Using VASP 6.6.1 and the r2SCAN method, we computed the distance to the site's neighbours and density of states near the Fermi level for 12 phosphorus-doped crystals that contain nitrogen, and the table gathers them in one place.

| crystal | crystal structure | defect | mean distance to neighbours (Å) | DOS within 0.4 eV of the Fermi level (states/eV per atom) |
|---|---|---|---|---|
| CaN2 | I4/mmm | P-doped, cell of 24 atoms | 1.59 | 0.442 |
| V2CN | P4/mmm | P-doped, cell of 32 atoms | 2.28 | 0.658 |
| TiN | rock salt | P-doped, cell of 32 atoms | 2.29 | 0.415 |
| TiMoN2 | P-3m1 | P-doped, cell of 36 atoms | 2.30 | 0.411 |
| Ti4C3N | Pm-3m | P-doped, cell of 32 atoms | 2.31 | 0.245 |
| TaWN2 | P-6m2 | P-doped, cell of 36 atoms | 2.35 | 0.373 |
| Al4SbAs2N | Pmm2 | P-doped, cell of 32 atoms | 2.36 | 0.061 |
| HfTaNb4N6 | Amm2 | P-doped, cell of 24 atoms | 2.37 | 0.289 |
| TaMoN | P4/nmm | P-doped, cell of 24 atoms | 2.38 | 0.264 |
| Hf4InN3 | P6_3/mmc | P-doped, cell of 48 atoms | 2.40 | 0.235 |
| Sc3ZrN4 | Pm-3m | P-doped, cell of 32 atoms | 2.43 | 0.154 |
| Zr2HfN3 | I4/mmm | P-doped, cell of 30 atoms | 2.44 | 0.305 |

No crystal here exceeds P-doped V2CN in density of states near the Fermi level, which reaches 0.658 states/eV per atom, and none falls below P-doped Al4SbAs2N, at 0.061 states/eV per atom. There is a general tendency in the table for a higher density of states near the Fermi level to go along with a smaller distance to the site's neighbours. Compare P-doped Zr2HfN3 and P-doped Al4SbAs2N: the density of states near the Fermi level is higher for P-doped Zr2HfN3 (0.305 states/eV per atom, against 0.061 states/eV per atom), while the distance to the site's neighbours is larger (2.44 Å, against 2.36 Å).